### The maximum atomic spin moment and lattice parameter a of crystals of space group P3m1

Below are calculated values for 7 crystals of space group P3m1. The table gives the maximum atomic spin moment and lattice parameter a, computed with PBE+D3(BJ) in GPAW.

| crystal | max. spin moment of an atom (μB) | a (Å) |
|---|---|---|
| TiReW2S8 | 0.293 | 3.197 |
| Ta2Re2SeS7 | 0.182 | 3.260 |
| VW2MoSe8 | 0.799 | 3.280 |
| Re2W2TeSe7 | 0.372 | 3.325 |
| Ti2VTe3Se3 | 1.017 | 3.534 |
| Zr2VTe3Se3 | 1.279 | 3.695 |
| Hf2VTe3Se3 | 1.295 | 3.696 |

Of all crystals in the table, Hf2VTe3Se3 has the largest maximum atomic spin moment and Ta2Re2SeS7 the smallest. As a tendency, the maximum atomic spin moment is larger in crystals whose lattice parameter a is larger.

Ta2Re2SeS7 and TiReW2S8 break the tendency. With 3.260 Å, Ta2Re2SeS7 has a larger lattice parameter a than TiReW2S8, which has 3.197 Å. Yet the maximum atomic spin moment of Ta2Re2SeS7, 0.182 μB, is smaller than that of TiReW2S8, 0.293 μB. The 3 crystals that contain rhenium have a mean maximum atomic spin moment of 0.282 μB. The others have a mean of 1.097 μB. Consider the series Ti2VTe3Se3 1.017 μB, Zr2VTe3Se3 1.279 μB, Hf2VTe3Se3 1.295 μB. One element moves down its group, and the maximum atomic spin moment goes up each time.

Not every crystal here is known to exist. Some are only hypothetical, and the calculations cannot tell which can be made.